# Maximum atomic spin moment and maximum gap near the Fermi level of point defects in crystals that contain lanthanum

Here we look at 6 point defects in crystals that contain lanthanum. For each one, the maximum atomic spin moment and maximum gap near the Fermi level were computed with PBEsol, using CP2K, and the results are collected in the table. Before these calculations, the crystal structures had been relaxed with a different method, r2SCAN.

```
crystal    crystal structure                                      defect  max. spin moment of an atom (μB)  max. gap near the Fermi level (eV)
LaBr3                 P6_3/m                  Se-doped, cell of 24 atoms                              0.80                                2.44
LaTaO4                Cmc2_1                                     6.25% P                              0.75                                1.69
LaAlO3                  R-3c                  Ag-doped, cell of 40 atoms                              0.68                                2.68
La2TaNbO8                 P2  La vacancy (site 2 of 2), cell of 23 atoms                              0.60                                2.47
La2O3                  P-3m1            F interstitial, cell of 31 atoms                              0.12                                3.98
LaNbO4                I4_1/a                                    12.5% Hf                              0.12                                4.01
```

In this table, maximum gap near the Fermi level and maximum atomic spin moment tend to pull against each other, with a larger maximum gap near the Fermi level in most cases pairing with a smaller maximum atomic spin moment. The trend breaks for Se-doped LaBr3 and LaTaO4 with 6.25% P: Se-doped LaBr3 has a larger maximum gap near the Fermi level (2.44 eV, against 1.69 eV for LaTaO4 with 6.25% P), but the maximum atomic spin moment of Se-doped LaBr3 is larger, at 0.80 μB against 0.75 μB. Scanning the maximum gap near the Fermi level column, you will find the largest value for LaNbO4 with 12.5% Hf, at 4.01 eV, and the smallest for LaTaO4 with 6.25% P, at 1.69 eV.